This covers 17 films with (001) faces. For each one the table gives surface energy and mean nearest-neighbour distance, calculated with MACE-MPA-0+D3(BJ) in MACE.

| crystal | crystal structure | film | surface energy (J/m²) | mean nearest-neighbour distance (Å) |
|---|---|---|---|---|
| K2MnF4(001) | I4/mmm | 13.1 Å | 0.274 | 2.299 |
| MgSe(001) | rock salt | 10.9 Å | 0.575 | 2.656 |
| InSe(001) | Pnnm | 10.3 Å | 0.588 | 2.622 |
| LiBeAs(001) | P4/nmm | 6.1 Å | 0.699 | 2.441 |
| MgS(001) | rock salt | 10.4 Å | 0.710 | 2.531 |
| AlAs(001) | Pa-3 | 13.9 Å | 0.715 | 2.417 |
| Sb2O3(001) | Pccn | 5.4 Å | 0.794 | 2.005 |
| CaTiO3(001) | Pnma | 5.3 Å | 1.277 | 1.944 |
| MgSiO3(001) | C2/c | 4.9 Å | 1.293 | 1.700 |
| ScAlO3(001) | C2/m | 6.4 Å | 1.294 | 1.925 |
| ScInN2(001) | I4_1/amd | 9.1 Å | 1.500 | 2.208 |
| ScTaO4(001) | P2/c | 10.2 Å | 1.593 | 1.940 |
| SiGeN2O(001) | P2_1 | 9.6 Å | 1.638 | 1.705 |
| SiGeO4(001) | P2_1/c | 7.0 Å | 2.026 | 1.715 |
| SiO2(001) | P4_12_12 | 21.1 Å | 2.081 | 1.613 |
| YNbO4(001) | P2_1 | 15.8 Å | 2.133 | 2.034 |
| YTaO4(001) | P2_1 | 10.6 Å | 2.149 | 2.034 |

MgSe(001) has the largest mean nearest-neighbour distance, at 2.656 Å. SiO2(001) has the smallest, at 1.613 Å. If you sort by mean nearest-neighbour distance, the surface energy mostly drops as you go. A larger mean nearest-neighbour distance tends to mean a lower surface energy.

MgSiO3(001) and YTaO4(001) are a counterexample. With 2.034 Å against 1.700 Å, YTaO4(001) has the larger mean nearest-neighbour distance. But its surface energy is higher: 2.149 J/m², against 1.293 J/m² for MgSiO3(001). Sb2O3(001) and YTaO4(001) have nearly the same mean nearest-neighbour distance, 2.005 Å and 2.034 Å. Their surface energies differ clearly: 0.794 J/m² against 2.149 J/m².